The longitudinal speed of sound, mean nearest-neighbour distance and Young's modulus of 10 crystals of space group P1 that contain phosphorus are given below. These values come from calculations with PET-MAD-S 1.6 in UPET.

```
crystal        longitudinal speed of sound (km/s)  mean nearest-neighbour distance (Å)  Young's modulus (GPa)
Hg2GeSnBi3P                                   2.5                               2.5993                   31.3
Ta2Nb2As3P                                    5.4                               2.5755                  238.5
Ga2InSb3As2P4                                 4.0                               2.4899                   62.6
Ga2In2SbAsP2                                  4.5                               2.4645                   82.4
Ga4In4As3P5                                   4.9                               2.4437                   92.6
Al2GaAs2P                                     5.7                               2.4109                  105.0
ZnAl2P2I2                                     3.6                               2.3999                   41.9
AlIn5SbAs3PN                                  4.4                               2.3698                   77.8
Al3Ga5P4N4                                    7.2                               2.0444                  181.5
Al7GaP4N4                                     8.7                               2.0287                  191.4
```

Compare any two crystals in the table. In most cases, the one with the higher Young's modulus also has the higher longitudinal speed of sound. An exception to the trend: Ta2Nb2As3P has a higher Young's modulus than Al3Ga5P4N4 (238.5 GPa against 181.5 GPa), but a lower longitudinal speed of sound (5.4 km/s against 7.2 km/s). Of all the crystals, Al7GaP4N4 has the highest longitudinal speed of sound, with 8.7 km/s. At the other end stands Hg2GeSnBi3P, with 2.5 km/s.